# A comparison of work function, density of states near the Fermi level and net spin moment per atom among films with (110) faces

The table below lists the work function, density of states near the Fermi level and net spin moment per atom of 17 films with (110) faces, calculated with PBE in VASP.

| crystal | crystal structure | film | work function (eV) | DOS within 0.2 eV of the Fermi level (states/eV per atom) | net moment per atom (μB) |
|---|---|---|---|---|---|
| AlFe2W(110) | Heusler | 6.2 Å | 4.726 | 0.907 | 0.015 |
| CoNi2Cu3(110) | Pmmm | 6.2 Å | 4.869 | 0.937 | 0.460 |
| CrS2(110) | I-42d | 9.0 Å | 5.502 | 0.364 | 0.667 |
| Mn4Al6Co5Ni5(110) | – | 10 Å, Mn at the surface | 4.732 | 0.646 | 0.897 |
| FeHgPt2(110) | P4/mmm | 6.1 Å | 4.852 | 0.711 | 0.950 |
| CoAu(110) | P4/mmm | 3.9 Å | 5.068 | 1.097 | 0.997 |
| MnNi2Si(110) | – | 8 Å, Mn at the surface | 4.594 | 0.606 | 1.021 |
| Mn3Si(110) | Fm-3m | 6.0 Å | 4.633 | 1.187 | 1.076 |
| MnAlCoCu(110) | P4mm | 8.3 Å | 4.563 | 0.577 | 1.129 |
| MnNiSb(110) | half-Heusler | 4.2 Å | 4.352 | 0.663 | 1.337 |
| MnPtSb(110) | half-Heusler | 4.4 Å | 4.399 | 0.728 | 1.382 |
| MnGaFePt(110) | F-43m | 8.5 Å | 4.679 | 1.012 | 1.450 |
| FeCo2Ni2(110) | I4/mmm | 3.5 Å | 4.663 | 1.544 | 1.586 |
| Co(110) | fcc | 3.7 Å | 4.340 | 1.541 | 1.769 |
| MnCo2Ni(110) | Pmm2 | 8.2 Å | 4.688 | 1.237 | 1.845 |
| Mn2ZnNi(110) | P4/mmm | 6.2 Å | 4.421 | 0.605 | 2.046 |
| MnFe2Co(110) | P4mm | 4.0 Å | 4.371 | 1.037 | 2.752 |

Where the work function is larger, the net spin moment per atom is usually smaller. MnCo2Ni(110) goes against the trend when set beside MnAlCoCu(110). Its work function is larger, 4.688 eV against 4.563 eV, while its net spin moment per atom is larger, 1.845 μB against 1.129 μB. The same kind of exception appears for CoAu(110) and AlFe2W(110). With 5.068 eV, CoAu(110) has a larger work function than AlFe2W(110), which has 4.726 eV. Even so, the net spin moment per atom of CoAu(110) (0.997 μB) is larger than that of AlFe2W(110) (0.015 μB). If we split the table into crystals that contain manganese and those that do not, the 10 in the first group have a mean work function of 4.543 eV and the rest a mean of 4.860 eV. Of all the crystals in the table, CrS2(110) has the largest work function (5.502 eV) and Co(110) has the smallest work function (4.340 eV).